## Table of density, band gap and formation energy: crystals of space group P31m

Using GPAW at the PBE level, I obtained the density, band gap and formation energy of 20 crystals of space group P31m, as listed below. I did not calculate the mean atomic mass. It is fixed by the chemical formula alone.

\begin{tabular}{lrrrr}
\hline
crystal & mean atomic mass (u) & density (g/cm³) & band gap (eV) & formation energy (eV/atom) \\
\hline
Na2SO & 24 & 2.17 & 1.063 & -1.01 \\
Mg5ZnO6 & 24 & 3.20 & 2.953 & -2.42 \\
Mg3SiSn2N6 & 35 & 4.45 & 0.000 & -0.44 \\
Na2SeO & 35 & 2.90 & 0.611 & -0.96 \\
Si5Ge & 36 & 2.81 & 0.438 & 0.02 \\
MgZn5O6 & 37 & 5.03 & 1.140 & -1.62 \\
HfTa2Si9C12 & 39 & 5.58 & 0.000 & -0.07 \\
Ca2Mg2CdCuS6 & 41 & 3.12 & 0.000 & -1.14 \\
Si9GeSn2 & 47 & 3.39 & 0.224 & 0.11 \\
Al6As5P & 47 & 3.40 & 1.762 & -0.50 \\
Lu2Y3AlO9 & 53 & 6.60 & 4.298 & -3.37 \\
Al5GaAs6 & 55 & 3.83 & 1.336 & -0.45 \\
ZnBe5Cd3Hg3S12 & 60 & 4.84 & 0.846 & -0.59 \\
Li3Sc2AlAs3I3 & 62 & 4.10 & 1.129 & -0.94 \\
AlGa5As6 & 69 & 4.78 & 0.379 & -0.36 \\
PdSiGe & 69 & 6.83 & 0.000 & -0.09 \\
Al3In3Sb2AsP3 & 70 & 4.33 & 0.000 & -0.23 \\
SiGe6Sn5 & 88 & 5.16 & 0.000 & 0.05 \\
Hg6Te2SeS3 & 136 & 7.34 & 0.000 & -0.17 \\
PtBi2 & 204 & 12.53 & 0.000 & -0.22 \\
\hline
\end{tabular}

In most cases, the crystal with the higher density also has the higher mean atomic mass. Not every pair follows this. For HfTa2Si9C12 the density is 5.58 g/cm³ and for Li3Sc2AlAs3I3 it is 4.10 g/cm³, so HfTa2Si9C12 has the higher density, yet the mean atomic mass of HfTa2Si9C12, 39 u, is lower than that of Li3Sc2AlAs3I3, 62 u. Density is mean atomic mass over volume per atom. The mean mass is higher for Li3Sc2AlAs3I3, but its volume per atom of 25.1 Å³ exceeds the 11.6 Å³ of HfTa2Si9C12 by enough to make Li3Sc2AlAs3I3 less dense.